# Computed distance to the site's neighbours and maximum gap near the Fermi level across point defects in crystals that contain silicon

The following table gathers 15 point defects in crystals that contain silicon, together with their distance to the site's neighbours and maximum gap near the Fermi level as calculated at the r2SCAN level in the unnamed plane-wave code.

```
crystal     crystal structure                                                               defect  mean distance to neighbours (Å)  max. gap near the Fermi level (eV)
Si7SnC8                   R3m                                                              3.12% B                             1.95                                 0.8
Bi2SiO5                Cmc2_1                                            S-doped, cell of 32 atoms                             2.06                                 2.9
MgSiP2                  I-42d                                            S-doped, cell of 40 atoms                             2.32                                 1.6
Si3Sn                   P-4m2  As-doped, +1.6% biaxial strain in the (001) plane, cell of 32 atoms                             2.50                                 0.3
CdCu2SiTe4              I-42m                                           Bi-doped, cell of 32 atoms                             2.69                                 0.4
MgSiO3                   C2/c                                           Bi-doped, cell of 40 atoms                             2.09                                 3.2
SiGe              zinc blende                                            P-doped, cell of 32 atoms                             2.35                                 0.8
SrSiO3                   C2/c                                            H-doped, cell of 30 atoms                             1.51                                 5.3
SiGe3O8                  C2/m                                           Ga-doped, cell of 48 atoms                             1.94                                 3.1
Si7Ge                      Cm                                                             2.38% Al                             2.43                                 0.7
Si                    diamond                                                              6.25% P                             2.36                                 0.3
ZnAg2SiO4                  Pc                                           Ga-doped, cell of 32 atoms                             1.84                                 1.0
SiC                    P6_3mc                                                              3.12% O                             2.14                                 0.4
Si3Ge                    P2/m                                            B-doped, cell of 32 atoms                             2.10                                 0.6
Ba3SiO5                I4/mcm                                           Se-doped, cell of 36 atoms                             2.23                                 4.0
```

Of all the crystals here, Bi-doped CdCu2SiTe4 has the largest distance to the site's neighbours (2.69 Å), while H-doped SrSiO3 has the smallest (1.51 Å). As a rule, though not without exceptions, the crystals whose distance to the site's neighbours is larger are those whose maximum gap near the Fermi level is smaller. Not every pair follows the trend. Compare Se-doped Ba3SiO5 and Si7SnC8 with 3.12% B: the distance to the site's neighbours is 2.23 Å for Se-doped Ba3SiO5 and 1.95 Å for Si7SnC8 with 3.12% B, while the maximum gap near the Fermi level is 4.0 eV and 0.8 eV, so here the maximum gap near the Fermi level is larger for the crystal whose distance to the site's neighbours is larger. If we split the table into the 6 crystals that contain oxygen and the remaining ones, the mean distance to the site's neighbours is 1.95 Å for the first group and 2.32 Å for the second.